Crystals with the rock-salt structure: band gap, volume per atom and density

Each row of the table is one of 7 crystals with the rock-salt structure. The columns hold band gap, volume per atom and density. These were obtained from calculations with rSCAN in VASP.

\begin{tabular}{lrrr}
\hline
crystal & band gap (eV) & volume per atom (Å³) & density (g/cm³) \\
\hline
AlP & 0.000 & 16.0 & 3.015 \\
CaSe & 2.486 & 26.1 & 3.780 \\
MgSe & 2.397 & 20.3 & 4.215 \\
SrSe & 2.614 & 30.9 & 4.483 \\
BaSe & 2.352 & 36.6 & 4.904 \\
ZrC & 0.000 & 13.0 & 6.586 \\
ZrN & 0.000 & 12.0 & 7.267 \\
\hline
\end{tabular}

In this table, a larger band gap tends to go with a larger volume per atom. The tendency has exceptions. Compare CaSe with BaSe. The band gap is 2.486 eV for CaSe and 2.352 eV for BaSe, so it is larger for CaSe. The volume per atom is 26.1 Å³ for CaSe and 36.6 Å³ for BaSe, which is smaller for CaSe. Of the crystals in the table, 4 contain selenium. Their mean band gap is 2.462 eV. For the rest the mean is 0.000 eV. Going down the group in the series MgSe 2.397 eV, CaSe 2.486 eV, SrSe 2.614 eV, BaSe 2.352 eV, the band gap goes up at some steps and down at others. MgSe and BaSe have nearly the same band gap, 2.397 eV and 2.352 eV. Their volume per atom differs clearly, with 20.3 Å³ for MgSe and 36.6 Å³ for BaSe.